## Table: minimum direct gaps of crystals of two elements

Runs in GPAW with MS2 gave the minimum direct gaps of the 10 crystals of two elements listed in the table. Structures used here came from an earlier relaxation with PBEsol. Unlike the other columns, the mean atomic mass followed directly from the formula.

| crystal | structure | minimum direct gap (eV) | mean atomic mass (u) |
|---|---|---|---|
| BaF2 | fluorite | 7.3 | 58.44 |
| HfO2 | P4_2/nmc | 5.0 | 70.16 |
| Be2C | antifluorite | 4.7 | 10.01 |
| ZrO2 | P4_2/nmc | 4.6 | 41.07 |
| SiSe2 | P3_121 | 2.1 | 62.01 |
| CdSe2 | Pa-3 | 1.3 | 90.12 |
| Li3Bi | Fm-3m | 1.2 | 57.45 |
| InBr | Cmcm | 1.1 | 97.36 |
| Rb3Bi | Fm-3m | 0.6 | 116.35 |
| CdTe | P6_222 | 0.5 | 120.00 |

The largest minimum direct gap in the table was found for BaF2, at 7.3 eV. The smallest minimum direct gap was that of CdTe, at 0.5 eV. A larger minimum direct gap tended to go with a lower mean atomic mass in this table. One case ran the other way: HfO2, with the larger minimum direct gap (5.0 eV against 1.2 eV for Li3Bi), had a mean atomic mass of 70.16 u, higher than the 57.45 u of Li3Bi. The comparison of BaF2 with Be2C likewise gave an exception. With 7.3 eV, BaF2 had the larger minimum direct gap (4.7 eV for Be2C), but its mean atomic mass (58.44 u) was higher than that of Be2C (10.01 u).